Calculated minimum direct gaps across crystals of space group Cm

For 11 crystals of space group Cm, we calculate the minimum direct gaps with PBEsol, running the calculations in VASP, and collect the results in the table below. Unlike the other columns, the mean atomic mass needs no calculation beyond the formula itself.

```
crystal	minimum direct gap (eV)	mean atomic mass (u)
ScGa2N3	2.2	37.7
Al2InP3	1.7	43.6
ScGaInN3	1.4	45.3
ZnGe2SnN4	0.8	48.2
AlIn2P3	1.3	58.3
AlInBAs3	0.4	62.9
Sn4Se5S3	0.3	80.5
Cd3PbSe2S2	1.3	95.8
ScGe2Sb3Te4Se4	0.2	98.7
ZrTiPb2Se6	0.4	102.7
In4I2BrCl	0.9	103.6
```

The table shows an opposing tendency: a larger minimum direct gap usually goes with a lower mean atomic mass. With a minimum direct gap of 0.9 eV, In4I2BrCl outranks Sn4Se5S3 at 0.3 eV. Its mean atomic mass, however, comes out higher: 103.6 u for In4I2BrCl against 80.5 u for Sn4Se5S3. Cd3PbSe2S2 likewise defies the tendency when set against ZnGe2SnN4. Its minimum direct gap reaches 1.3 eV, while ZnGe2SnN4 stops at 0.8 eV. Yet the mean atomic mass of Cd3PbSe2S2, 95.8 u, is higher than that of ZnGe2SnN4, 48.2 u.

Such calculations cannot tell whether all of these crystals can be made. A few of them exist only on paper.